### A look at band gaps in crystals of space group Cmc2_1

For 7 crystals of space group Cmc2_1, the band gaps listed here come from calculations with r2SCAN+D3(BJ), carried out in GPAW 26.7.0. The geometry of each crystal came from an earlier relaxation with PBEsol, a method other than the one used for the values here. The mean atomic mass shown alongside follows from the formula alone and is not a calculated result.

| crystal | mean atomic mass (u) | band gap (eV) |
|---|---|---|
| AlIn2N3 | 49.77 | 1.1 |
| Li2PbO3 | 44.85 | 1.5 |
| Ge2N2O | 37.85 | 3.4 |
| Na2GeO3 | 27.77 | 3.7 |
| Li2GeO3 | 22.42 | 4.4 |
| Cs2S3 | 72.40 | 1.7 |
| Cs2Se3 | 100.55 | 1.0 |

At one end of the range stands Li2GeO3, whose band gap of 4.4 eV is the largest here. At the other end is Cs2Se3, with 1.0 eV. As a rule, crystals with a larger band gap here have a lower mean atomic mass, though the pattern is not without exceptions.

The trend does not always hold. Cs2S3 has a larger band gap than AlIn2N3 (1.7 eV against 1.1 eV), yet its mean atomic mass is higher: 72.40 u compared with 49.77 u. Averaged over the 3 crystals that contain germanium, the band gap comes to 3.8 eV. The remaining crystals average 1.3 eV.